None of the numbers below were measured. The minimum direct gaps of these 16 crystals that contain hafnium were calculated with PBE0 in VASP. For the geometry, an earlier relaxation with PBEsol was used. Mean atomic masses need no calculations of this kind, since the formula fixes them.

```
crystal	structure	minimum direct gap (eV)	mean atomic mass (u)
Zr3HfO8	P-43m	6.7	48
BaHfGe2O7	Imma	4.7	52
Hf3Si3N8	P-6	4.2	52
KScHf2O6	P4/mmm	4.4	54
BaCaZrHfO6	Pmmm	5.8	54
Sr2HfSnO6	I4/m	6.7	57
Hf3SiO8	Cmmm	5.2	58
SrCaHf2O6	Fm-3m	6.1	58
Hf3TiO8	P-43m	5.9	59
Ba2HfTiO6	P4mm	4.8	60
KHf2BiO6	P4/mmm	4.8	70
HfO2	fluorite	6.2	70
HfO2	rutile	6.4	70
HfO2	I4_1/amd	7.1	70
HfO2	Pbcn	7.2	70
Hf3N4	Fd-3m	2.8	84
```

Of all the crystals here, HfO2 (Pbcn) has the largest minimum direct gap (7.2 eV) and Hf3N4 the smallest (2.8 eV). Knowing the mean atomic mass of a crystal here tells you little about its minimum direct gap.